## Crystals of space group R-3m: mean nearest-neighbour distance, net spin moment per atom and density

This table collects calculated values for 8 crystals of space group R-3m. The properties shown are mean nearest-neighbour distance, net spin moment per atom and density, and every value comes from PBEsol calculations in Quantum ESPRESSO.

```
crystal,mean nearest-neighbour distance (Å),net moment per atom (μB),density (g/cm³)
CaNi4O8,1.921,0.14,4.400
Mn3ZnO4,2.167,1.76,5.962
Co2NiCu,2.445,0.98,9.388
FeCu,2.486,1.25,8.803
NiCu2Ag,2.504,0.04,9.734
NaCrS2,2.507,0.75,3.317
CoCu2Ag,2.518,0.41,9.706
K4NiPt,3.214,0.01,3.230
```

The net spin moment per atom and the density show no clear connection in these results.